Below are maximum gap near the Fermi level and change in volume per atom of 9 hafnium-doped crystals that contain oxygen. All values come from r2SCAN calculations run in VASP.

| crystal | crystal structure | defect | max. gap near the Fermi level (eV) | change in volume (%) |
|---|---|---|---|---|
| SrTa2O6 | P4/mmm | Hf-doped, cell of 36 atoms | 2.7 | 1.243 |
| ScAlGa2O6 | R3 | Hf-doped, cell of 40 atoms | 4.6 | 1.714 |
| Ga2O3 | C2/m | Hf-doped, cell of 30 atoms | 2.9 | 4.323 |
| ScTaO4 | P2/c | Hf-doped, cell of 24 atoms | 4.4 | 1.440 |
| BaSrTi2O6 | Pmm2 | Hf-doped, cell of 40 atoms | 2.6 | 1.841 |
| MgBi2O6 | P4_2/mnm | Hf-doped, cell of 36 atoms | 0.4 | -0.412 |
| Ba2ScNbO6 | Fm-3m | Hf-doped, cell of 40 atoms | 3.2 | 1.105 |
| YCuO2 | R-3m | Hf-doped, cell of 28 atoms | 2.8 | -2.105 |
| Ba2TiSnO6 | Fm-3m | Hf-doped, cell of 40 atoms | 3.2 | 0.220 |

Hf-doped ScAlGa2O6 has the largest maximum gap near the Fermi level (4.6 eV), Hf-doped MgBi2O6 the smallest (0.4 eV). Knowing the change in volume per atom of a crystal here says little about its maximum gap near the Fermi level. Crystals that contain scandium, 3 in all, show a mean maximum gap near the Fermi level of 4.1 eV. For the others the mean is 2.4 eV.